The following table gives calculated values of formation energy and lattice parameter a for 7 crystals of space group P6_3mc that contain germanium. The calculations were carried out in VASP 6.6.1 at the rev-vdW-DF2 level.

```
crystal	formation energy (eV/atom)	a (Å)
Si3GeC2	0.13	3.028
Si4GeC3	0.03	3.046
GeSeS	-0.21	3.527
GeSn3C2	0.73	3.797
GePb4C3	1.26	3.891
GePb3C2	1.19	3.953
LuAuGe	-0.77	4.426
```

Sorting the crystals by lattice parameter a does not bring their formation energy into any recognizable order. At the upper end of the lattice parameter a values stands LuAuGe with 4.426 Å, and at the lower end stands Si3GeC2 with 3.028 Å.